I used GPAW with PBE to calculate the lattice parameter a, Poisson's ratio and formation energy for 7 crystals of space group Fm-3m that contain oxygen. The table gives the values I obtained.

```
crystal,a (Å),Poisson's ratio,formation energy (eV/atom)
Ca6SiCO2,9.2826,0.1766,-1.04
K2NbBiO6,8.2283,0.2174,-1.81
BaCaSn2O6,8.2349,0.2432,-2.10
SrCaSn2O6,8.1572,0.2531,-2.11
CaV2O6,7.4924,0.2620,-2.33
CaNb2O6,7.9032,0.2757,-2.77
CaTa2O6,7.9349,0.2736,-2.89
```

At the top of the range for Poisson's ratio is CaNb2O6 with 0.2757, and at the bottom is Ca6SiCO2 with 0.1766. Crystals with a higher Poisson's ratio mostly have a lower formation energy, though this is a tendency and not a strict rule.

An example that breaks the pattern is CaNb2O6 compared with CaTa2O6. Its Poisson's ratio (0.2757) is higher than that of CaTa2O6 (0.2736), and still its formation energy (−2.77 eV/atom) is higher than the −2.89 eV/atom of CaTa2O6. I also looked at the series CaV2O6 0.2620, CaNb2O6 0.2757, CaTa2O6 0.2736. Here a single element is replaced by the next one down its group, but the Poisson's ratio goes up at some steps and down at others.